The table lists surface energy, ionisation energy, electron affinity and band gap for 8 films with (11-20) faces. All values were calculated with PBEsol in Quantum ESPRESSO.

```
crystal           crystal structure   film  surface energy (J/m²)  ionisation energy (eV)  electron affinity (eV)  band gap (eV)
LaH2F(11-20)                 P6/mmm  4.1 Å                    0.5                     4.8                     1.7            3.1
LiYS2(11-20)                   R-3m  3.9 Å                    0.8                     5.7                     2.7            3.0
La2MgTiO6(11-20)                R-3  8.4 Å                    1.1                     6.0                     2.8            3.2
CaAlAs(11-20)                  P3m1  9.9 Å                    0.8                     3.7                     3.4            0.3
AlGa2AsP2(11-20)               P3m1  3.9 Å                    0.7                     5.6                     3.8            1.8
MgZnCd2O4(11-20)               P3m1  5.1 Å                    0.9                     5.6                     4.5            1.2
AlInO3(11-20)                   R3m  8.1 Å                    1.4                     6.6                     5.0            1.6
GaInO3(11-20)                   R3c  5.3 Å                    1.2                     6.8                     5.4            1.4
```

Crystals with a higher surface energy mostly have a higher ionisation energy as well. The tendency does not hold for every pair. For CaAlAs(11-20), the surface energy is higher than for AlGa2AsP2(11-20) (0.8 J/m² and 0.7 J/m²), but the ionisation energy is lower (3.7 eV and 5.6 eV). For GaInO3(11-20), the ionisation energy is 6.8 eV. No other crystal in the table reaches this value. At the other end, CaAlAs(11-20) has the lowest ionisation energy, 3.7 eV. The mean ionisation energy is 6.2 eV for the 4 crystals that contain oxygen and 5.0 eV for all others.